# Calculated Fermi velocity and density of states near the Fermi level of crystals with the half-Heusler structure

The table lists the Fermi velocity and density of states near the Fermi level of 9 crystals with the half-Heusler structure, as calculated with PBE in Elk. The geometries used here were obtained from an earlier relaxation with PBEsol. The mean atomic mass was obtained from the formula, not from the calculations.

```
crystal  mean Fermi velocity (×10⁵ m/s)  DOS within 0.2 eV of the Fermi level (states/eV per atom)  mean atomic mass (u)
InAgSn                             9.78                                                       0.31                 113.8
AlGaAu                            11.39                                                       0.29                  97.9
NiPtSi                             6.70                                                       0.60                  94.0
NiIrSi                             3.62                                                       0.82                  93.0
NiPdSi                             6.82                                                       0.59                  64.4
VRuSi                              2.32                                                       1.48                  60.0
AlGaCu                            11.67                                                       0.28                  53.4
AlGaCo                             5.62                                                       0.65                  51.9
VNiSi                              1.43                                                       1.31                  45.9
```

The Fermi velocity is highest for AlGaCu and lowest for VNiSi, with values of 11.67 ×10⁵ m/s and 1.43 ×10⁵ m/s respectively. In general, the density of states near the Fermi level is lower where the Fermi velocity is higher. An exception is seen for VRuSi and VNiSi: VRuSi has the higher Fermi velocity of the two (2.32 ×10⁵ m/s against 1.43 ×10⁵ m/s), yet its density of states near the Fermi level is higher (1.48 states/eV per atom against 1.31 states/eV per atom). A mean Fermi velocity of 4.18 ×10⁵ m/s is found for the 5 crystals that contain silicon. For the others, the mean is 9.62 ×10⁵ m/s.